For 7 crystals that contain platinum, the table reports the bulk modulus and density. All entries come from LDA calculations that we run in SIESTA.

| crystal | bulk modulus (GPa) | density (g/cm³) |
|---|---|---|
| AlPt (CsCl type) | 207.2 | 13.1 |
| HfPtSi (half-Heusler) | 185.4 | 12.4 |
| LiGa2Pt (Heusler) | 124.5 | 10.2 |
| PtSeS (P2_1/m) | 75.2 | 9.3 |
| PtMoTe4 (P-6m2) | 50.7 | 9.1 |
| In4Pt (Im-3m) | 77.9 | 9.0 |
| HfPtSe3S (Pm) | 51.0 | 8.5 |

A higher density mostly goes with a higher bulk modulus in this set. The trend does not hold for PtSeS and In4Pt. Although the density of PtSeS is higher (9.3 g/cm³ against 9.0 g/cm³), its bulk modulus is lower (75.2 GPa against 77.9 GPa). LDA typically underestimates volumes slightly, so the resulting densities come out slightly high.